Values of bulk modulus, formation energy and volume per atom for crystals of space group P3m1

The following 10 crystals of space group P3m1 are shown with bulk modulus, formation energy and volume per atom. The calculations used PET-OMat-S and were run in UPET. The mean atomic mass is fixed by the formula. It is not an output of the calculations.

| crystal | bulk modulus (GPa) | formation energy (eV/atom) | mean atomic mass (u) | volume per atom (Å³) |
|---|---|---|---|---|
| AlGaBi2 | 36 | 0.0806 | 129 | 33.82 |
| NiIrRu | 264 | 0.0714 | 117 | 13.24 |
| NiPtRu2 | 249 | 0.0318 | 114 | 13.64 |
| GeSn2Te2Se | 29 | −0.2637 | 107 | 30.03 |
| In2SbP | 44 | −0.1121 | 96 | 31.39 |
| In6SbP5 | 52 | −0.1790 | 80 | 27.97 |
| Al4Ga4Sb5As3 | 50 | −0.2118 | 76 | 27.63 |
| TaMoN2 | 244 | −0.4915 | 76 | 12.57 |
| SiGe4Sn | 54 | 0.0599 | 73 | 25.20 |
| Al6CoNi3 | 134 | −0.5748 | 40 | 13.77 |

In general, the larger the volume per atom, the lower the bulk modulus. Not every pair fits. For AlGaBi2 the volume per atom is 33.82 Å³, for GeSn2Te2Se it is 30.03 Å³, so AlGaBi2 has the larger volume per atom. Its bulk modulus, 36 GPa, is still higher than that of GeSn2Te2Se, 29 GPa.

Averaged over the 3 crystals that contain nickel, the bulk modulus is 216 GPa. For the others it is 73 GPa. NiPtRu2 and Al6CoNi3 nearly match in volume per atom, at 13.64 Å³ and 13.77 Å³. They differ clearly in bulk modulus, at 249 GPa and 134 GPa. At 264 GPa, the bulk modulus of NiIrRu is the highest here. The bulk modulus of GeSn2Te2Se, 29 GPa, is the lowest.